This entry collects the formation energy and effective electron mass of 18 crystals of four elements. The values are results of vdW-DF-cx calculations performed with SIESTA 5.4.2. The mean atomic mass given in the table is determined by the composition alone and does not derive from the calculations.

```
crystal	structure	formation energy (eV/atom)	mean atomic mass (u)	electron mass (mₑ)
AlGaB2N4	Amm2	-1.0978	22	0.47
Sc4AlInN6	Cm	-1.7986	34	0.40
Al2CuAgO4	P-6m2	-2.1285	36	0.64
MgGa2GeN4	I-4	-0.7658	37	0.18
Mg2Zn3CdO6	Cm	-1.8815	38	0.21
Li2TaSbO6	R3	-2.2457	41	0.68
Mg3Zn2CdS6	Pm	-1.1844	42	0.20
Mg2ZnCdS4	Cm	-1.1479	44	0.19
TiZnCu2S4	I-42m	-0.9054	46	1.12
GaInCu2O4	P-3m1	-1.2617	47	0.42
ScInCS	P3m1	-0.4047	51	1.26
Hf2SiSnO8	Pmm2	-2.5908	53	1.09
LiZrAlPd	F-43m	-0.6145	58	0.92
BeCdSeS	P3m1	-0.6334	58	0.15
Mg2ZnCdSe4	Cm	-0.9405	68	0.13
Sc2GaInSe6	R3	-1.1126	75	0.25
TaPb2SbO6	Pmm2	-1.8118	81	0.45
TaPb2BiO6	R-3	-1.9980	90	0.73
```

The formation energy and the effective electron mass do not appear to be related in any systematic way here. A mean effective electron mass of 0.18 mₑ is found for the 5 crystals that contain cadmium, and one of 0.66 mₑ for all other crystals in the table.